Table of density and volume per atom for crystals that contain magnesium

This table holds calculated density and volume per atom for 18 crystals that contain magnesium. I ran the calculations in UPET at the PET-MAD-S 1.6 level. No calculation was needed for the mean atomic mass, since the formula fixes it.

| crystal | structure | density (g/cm³) | mean atomic mass (u) | volume per atom (Å³) |
|---|---|---|---|---|
| MgScGaO4 | R3m | 4.285 | 29.00 | 11.24 |
| Mg4ZnS5 | C2/m | 3.084 | 32.29 | 17.39 |
| MgTa2O6 | P4_2/mnm | 7.828 | 53.58 | 11.37 |
| SrMgH4 | P4/mmm | 2.613 | 19.33 | 12.28 |
| Ba3Mg2Hf3Sb10 | Amm2 | 7.304 | 122.98 | 27.96 |
| MgAl7 | R-3m | 2.663 | 26.65 | 16.61 |
| Mg2PtSn | P6_3/mmc | 7.712 | 90.60 | 19.51 |
| MgS | rock salt | 2.652 | 28.18 | 17.65 |
| BaMgC4 | Cmmm | 2.992 | 34.95 | 19.39 |
| MgCuNCl | I-4m2 | 4.266 | 34.33 | 13.36 |
| Mg5Cd3 | Pmm2 | 4.443 | 57.34 | 21.43 |
| MgCd2S3 | Imm2 | 3.917 | 57.55 | 24.40 |
| MgCdTe2 | R3m | 4.727 | 97.98 | 34.42 |
| Mg2Zn3Se2S3 | R3m | 3.749 | 49.89 | 22.10 |
| MgCdS2 | P3m1 | 3.473 | 50.21 | 24.01 |
| Mg6SiGeSn | Imm2 | 2.966 | 40.58 | 22.72 |
| BaSrMg4P4 | P-3m1 | 3.066 | 44.61 | 24.16 |
| MgCd3Se4 | Amm2 | 4.993 | 84.68 | 28.16 |

Of the crystals listed, MgCdTe2 has the largest volume per atom (34.42 Å³) and MgScGaO4 the smallest volume per atom (11.24 Å³). The mean atomic mass tends to grow with the volume per atom, with some exceptions. One deviation concerns MgS and MgTa2O6: with 17.65 Å³ against 11.37 Å³, MgS has the larger volume per atom, yet its mean atomic mass, 28.18 u, is lower than the 53.58 u of MgTa2O6. Not all of the crystals here are known to be makeable, and calculations of this kind do not decide it. Some exist only on paper.